# Table of ionisation energy, maximum atomic spin moment and electron affinity for single layers

The ionisation energy, maximum atomic spin moment and electron affinity given below were computed for 8 single layers at the HSE03 level, with VASP used for all runs. The crystal structures had been relaxed beforehand with PBEsol, a different method from the one used here.

| crystal | ionisation energy (eV) | max. spin moment of an atom (μB) | electron affinity (eV) |
|---|---|---|---|
| MnCl2 | 7.521 | 4.552 | 3.3 |
| CrSnTe3 | 5.025 | 3.370 | 4.3 |
| CrSiTe3 | 5.156 | 3.349 | 4.2 |
| CrPS4 | 6.441 | 2.969 | 4.5 |
| CoCl2 | 7.644 | 2.648 | 4.1 |
| CoNiBr4 | 7.047 | 2.615 | 4.3 |
| NiSnBr4 | 6.059 | 1.598 | 4.2 |
| MgNiBr3Cl | 7.346 | 1.587 | 4.1 |

When maximum atomic spin moment is compared with ionisation energy, no clear pattern is found for these crystals. The smallest maximum atomic spin moment is obtained for MgNiBr3Cl (1.587 μB) and the largest maximum atomic spin moment for MnCl2 (4.552 μB). A pair with nearly identical maximum atomic spin moment is NiSnBr4 and MgNiBr3Cl, at 1.598 μB and 1.587 μB. Their values of ionisation energy, 6.059 eV and 7.346 eV, are quite different.